VASP calculations at the PBE level were carried out for 11 crystals of space group Imm2, and the resulting minimum direct gap and density are tabulated below. It cannot be concluded from calculations of this kind that all of these crystals can be made. Some exist only on paper.

| crystal | minimum direct gap (eV) | density (g/cm³) |
|---|---|---|
| B3SbP2 | 0.79 | 4.4 |
| LuScTa2O8 | 3.44 | 7.8 |
| Zn2BeO3 | 1.70 | 5.0 |
| Al4GaIn2P7 | 1.38 | 3.3 |
| Al2GaSb3 | 0.70 | 4.5 |
| MgCd2SeS2 | 1.36 | 4.1 |
| NbAlO4 | 3.73 | 3.0 |
| ZrAl2PbO6 | 3.19 | 6.9 |
| Al3Ga2As5 | 1.07 | 4.2 |
| B5SbP4 | 0.56 | 3.9 |
| Al4GaAs2P3 | 1.47 | 3.2 |

No systematic connection is found between the density and the minimum direct gap of the crystals listed. The mean minimum direct gap amounts to 3.02 eV among the 4 crystals that contain oxygen and to 1.05 eV among the rest.